### Formation energy, mean nearest-neighbour distance and density for a set of crystals of space group I4/mmm

Listed here are 12 crystals of space group I4/mmm together with their formation energy, mean nearest-neighbour distance and density. The calculations used PBEsol as implemented in VASP. The column of mean atomic mass is taken from the formulas alone.

```
crystal,formation energy (eV/atom),mean nearest-neighbour distance (Å),density (g/cm³),mean atomic mass (u)
Na2SnBi5,-0.14,3.4175,8.764,151.2
Cs2Mg5Sn3,-0.26,3.1294,4.016,74.3
SrFePbBi,-0.09,2.9669,8.566,139.9
Sb2TeS2,-0.06,2.8305,5.881,87.0
Ni3Ru4,0.12,2.5459,11.296,82.9
Cu3Si,-0.10,2.5334,7.872,54.7
Cu3BrCl2,-0.23,2.4544,5.685,56.9
Co2Pt3Si10,-0.54,2.3839,7.533,65.6
CoIr2Si6,-0.56,2.3809,7.885,68.0
Ti3Nb2N5,-1.66,2.1129,6.749,39.9
HfTi2O6,-3.12,2.0986,7.099,41.1
TiIn2Co5N2,-0.29,2.0781,8.661,60.0
```

Crystals with a higher mean atomic mass mostly have a larger mean nearest-neighbour distance as well. The trend does not hold for CoIr2Si6 and Cu3Si. Although the mean atomic mass of CoIr2Si6 is higher (68.0 u versus 54.7 u), its mean nearest-neighbour distance is smaller (2.3809 Å versus 2.5334 Å). Of all entries, Na2SnBi5 has the largest mean nearest-neighbour distance (3.4175 Å) and TiIn2Co5N2 the smallest (2.0781 Å).